Calculations with PBEsol in SIESTA 5.4.2 provided the volume per atom and Young's modulus of the 6 crystals of space group Cmmm listed here.

| crystal | volume per atom (Å³) | Young's modulus (GPa) |
|---|---|---|
| Mg2InSn | 23.11 | 46.8 |
| Mg3Sn | 22.73 | 61.9 |
| Sr4MgZnN4 | 19.18 | 94.9 |
| AuPd3 | 15.14 | 129.3 |
| GeSnO4 | 11.00 | 151.0 |
| NbAl | 16.52 | 194.3 |

- In this set, GeSnO4 has the smallest volume per atom, 11.00 Å³, and Mg2InSn the largest, 23.11 Å³.
- As a tendency, the volume per atom is smaller for the crystals with a higher Young's modulus.
- NbAl does not follow this tendency: its Young's modulus is higher than that of AuPd3 (194.3 GPa compared with 129.3 GPa), yet its volume per atom is larger (16.52 Å³ compared with 15.14 Å³).
- The 3 crystals that contain magnesium have a mean volume per atom of 21.67 Å³. For the others, the mean is 14.22 Å³.